# Table of minimum direct gap and ionisation energy for films with (110) faces

The minimum direct gap and ionisation energy below were calculated for 18 films with (110) faces with LDA, using VASP. Relaxation of the structures was done earlier with PBE, not with the method used here.

| crystal | crystal structure | film | minimum direct gap (eV) | ionisation energy (eV) |
|---|---|---|---|---|
| BN(110) | zinc blende | 7.7 Å | 2.9 | 6.891 |
| SiO2(110) | C222_1 | 13.2 Å | 1.5 | 6.845 |
| HfSiO4(110) | F-43m | 8.8 Å | 0.7 | 6.213 |
| CdS(110) | zinc blende | 6.3 Å | 1.6 | 6.126 |
| AlN(110) | zinc blende | 9.3 Å | 2.8 | 5.955 |
| Ga2Ag2TeS3(110) | – | 8 Å, Te at the surface | 1.6 | 5.757 |
| HfO2(110) | I4_1/amd | 4.2 Å | 2.7 | 5.699 |
| InP(110) | zinc blende | 8.4 Å | 1.1 | 5.420 |
| SiC(110) | zinc blende | 6.2 Å, H-capped | 2.4 | 5.303 |
| GaAs(110) | zinc blende | 6.1 Å | 0.9 | 5.233 |
| InAs(110) | zinc blende | 6.5 Å | 0.7 | 5.135 |
| PbSnS2(110) | Pmc2_1 | 14.8 Å | 1.1 | 5.039 |
| Ge5Sn(110) | C2/m | 7.9 Å, H-capped | 1.2 | 4.958 |
| Si3GeC2(110) | C222_1 | 13.7 Å | 0.7 | 4.930 |
| InSb(110) | zinc blende | 11.7 Å | 0.4 | 4.740 |
| Pb2SeS(110) | P4/mmm | 9.2 Å | 0.6 | 4.732 |
| GaSb(110) | zinc blende | 11.0 Å | 0.5 | 4.714 |
| SiGe(110) | zinc blende | 21.8 Å, H-capped | 0.7 | 4.541 |

The minimum direct gap ranges from 0.4 eV for InSb(110) to 2.9 eV for BN(110). A higher ionisation energy tends to go with a larger minimum direct gap. Compare HfSiO4(110) and SiC(110): the ionisation energy of HfSiO4(110) is higher (6.213 eV against 5.303 eV), but its minimum direct gap is smaller (0.7 eV against 2.4 eV). SiO2(110) and HfO2(110) are another exception: SiO2(110) has the higher ionisation energy (6.845 eV against 5.699 eV), but its minimum direct gap is smaller (1.5 eV against 2.7 eV). With 5.303 eV and 5.233 eV, SiC(110) and GaAs(110) are close in ionisation energy, while their minimum direct gap is clearly apart (2.4 eV and 0.9 eV).